# Calculated densities of states near the Fermi level for crystals that contain molybdenum

Below you will find 9 crystals that contain molybdenum. Their densities of states near the Fermi level were calculated with r2SCAN, and VASP was the program used. As a preparation step, all crystal structures were relaxed with PBE. Keep in mind that the mean atomic mass needs no calculation of this kind, since the formula already fixes it.

| crystal | DOS within 0.2 eV of the Fermi level (states/eV per atom) | mean atomic mass (u) |
|---|---|---|
| Cu2MoSnTe6 (R3) | 0.529 | 110.74 |
| WMo7 (P2/m) | 0.566 | 106.94 |
| AlInMo6 (Pm-3) | 0.482 | 89.69 |
| WMoN2 (Pmm2) | 0.520 | 76.95 |
| TaMoN2 (Pmm2) | 0.383 | 76.23 |
| ZrHf2MoC4 (C2/m) | 0.342 | 74.02 |
| MoAsP (Cmc2_1) | 0.161 | 67.28 |
| WMoO5 (I4mm) | 0.391 | 51.40 |
| MoSnO4F2 (Pmmm) | 0.229 | 39.58 |

The highest density of states near the Fermi level belongs to WMo7, at 0.566 states/eV per atom. At the other end sits MoAsP, whose density of states near the Fermi level of 0.161 states/eV per atom is the lowest in the table. Next, compare density of states near the Fermi level and mean atomic mass. In this table, a higher density of states near the Fermi level usually goes along with a higher mean atomic mass. Exceptions do occur, such as WMoO5 compared with ZrHf2MoC4. With 0.391 states/eV per atom against 0.342 states/eV per atom, WMoO5 has the higher density of states near the Fermi level, but its mean atomic mass (51.40 u) is lower than that of ZrHf2MoC4 (74.02 u). The 3 crystals that contain tungsten have a mean density of states near the Fermi level of 0.492 states/eV per atom. For the others, the mean is 0.354 states/eV per atom. Even with almost the same density of states near the Fermi level, 0.529 states/eV per atom for Cu2MoSnTe6 and 0.520 states/eV per atom for WMoN2, these two crystals differ clearly in mean atomic mass, at 110.74 u and 76.95 u.